Calculated transverse speed of sound and Poisson's ratio are given for 10 crystals of three elements. The calculations were done with PET-OMAD-S in UPET 0.3.1.

```
crystal   structure  transverse speed of sound (km/s)  Poisson's ratio
LiAlC      P6_3/mmc                               4.7           0.2375
VWSi4          Cmmm                               4.5           0.1919
HfV3Si4          Pm                               3.9           0.2529
Sc2SeS       P4/mmm                               3.3           0.2813
Na4H3Cl       Pm-3m                               3.2           0.2169
KLiS         P4/nmm                               3.0           0.2417
In4As3N       P-43m                               2.2           0.3090
SiGe2Sn3       Imm2                               2.0           0.3184
In2PdPt        C2/m                               1.5           0.4018
Rb2IBr       P4/mmm                               1.3           0.2933
```

A tendency is seen between transverse speed of sound and Poisson's ratio. Where the transverse speed of sound is higher, the Poisson's ratio is mostly lower. One exception is HfV3Si4 compared with Na4H3Cl: HfV3Si4 has the higher transverse speed of sound of the two (3.9 km/s against 3.2 km/s), yet its Poisson's ratio is higher (0.2529 against 0.2169). Of all entries, the Poisson's ratio of In2PdPt is highest (0.4018). That of VWSi4 is lowest (0.1919).